Using UPET with PET-MAD-S 1.6, I obtained longitudinal speed of sound, transverse speed of sound and shear modulus for 12 crystals that contain tantalum. These are listed in the table.

| crystal | structure | longitudinal speed of sound (km/s) | transverse speed of sound (km/s) | shear modulus (GPa) |
|---|---|---|---|---|
| Hf2TaNbN4 | P-6m2 | 6.141 | 3.8 | 182.8 |
| Hf2TaNbC4 | Imma | 6.255 | 3.7 | 167.5 |
| TiTaCN | Cm | 6.793 | 4.0 | 160.6 |
| Ta3MoC4 | Pmmm | 5.873 | 3.2 | 136.3 |
| ZrTaSi2Ge2 | P2 | 5.674 | 3.4 | 95.8 |
| TaNbAs2 | Pc | 5.270 | 3.0 | 91.7 |
| TaNbMo4 | Cmmm | 5.141 | 2.8 | 89.0 |
| TaMo3 | Fm-3m | 4.970 | 2.7 | 88.2 |
| TaAgO3 | R-3c | 5.754 | 3.0 | 80.9 |
| Ba2TaBiO6 | Fm-3m | 5.170 | 2.8 | 61.4 |
| TaNbPd2 | Pccm | 4.495 | 1.9 | 46.0 |
| TaNb | Cmmm | 3.441 | 1.3 | 22.6 |

Crystals with a higher transverse speed of sound mostly have a higher longitudinal speed of sound as well. Hf2TaNbN4 and Hf2TaNbC4 are an exception. Hf2TaNbN4 has the higher transverse speed of sound (3.8 km/s against 3.7 km/s). Yet its longitudinal speed of sound is lower, at 6.141 km/s against 6.255 km/s. Averaged over the 3 crystals that contain carbon, the longitudinal speed of sound is 6.307 km/s, against 5.117 km/s for the remaining ones.